Each row of the table is one of 16 crystals that contain selenium. The columns give the volume per atom, band gap, Debye temperature and Grüneisen parameter. These are results of LDA calculations in VASP.

```
crystal,structure,volume per atom (Å³),band gap (eV),elastic Debye temperature (K),Grüneisen parameter at 300 K
HgCdSe2,P-4m2,27.8,0.00,163,0.236
CdSe,zinc blende,27.3,0.42,188,0.372
Cd2TeSe,P-4m2,30.1,0.36,173,0.442
ZnSe,wurtzite,21.7,1.30,279,0.769
ZnSe,zinc blende,21.7,1.26,285,0.799
Zn3BeSe4,P-43m,20.3,1.91,310,0.823
BeSe,zinc blende,16.5,2.40,461,0.836
ZnBeSe2,P-4m2,19.0,2.43,352,0.854
ZnBe3Se4,P-43m,17.8,2.49,399,0.854
K4SeS,P4/mmm,32.9,2.16,218,1.258
NaYSe2,R-3m,24.0,1.59,285,1.397
Ba2SeS,P4/mmm,32.6,1.79,237,1.421
SrSe,rock salt,28.9,1.88,276,1.437
Ca2TeSe,P4/mmm,27.4,1.37,294,1.566
SnSe,rock salt,25.7,0.00,252,2.079
Pb4TeSe3,Pm-3m,28.9,0.00,205,2.367
```

The Grüneisen parameter ranges from 0.236 for HgCdSe2 to 2.367 for Pb4TeSe3. There is no clear link between the volume per atom and the Grüneisen parameter in this set. Group the crystals by whether they contain cadmium. There are 3 that do, with a mean Grüneisen parameter of 0.350. The others have a mean Grüneisen parameter of 1.266. The volume per atom of HgCdSe2 is 27.8 Å³, close to the 27.4 Å³ of Ca2TeSe. Yet the Grüneisen parameter of HgCdSe2 is 0.236, while that of Ca2TeSe is 1.566.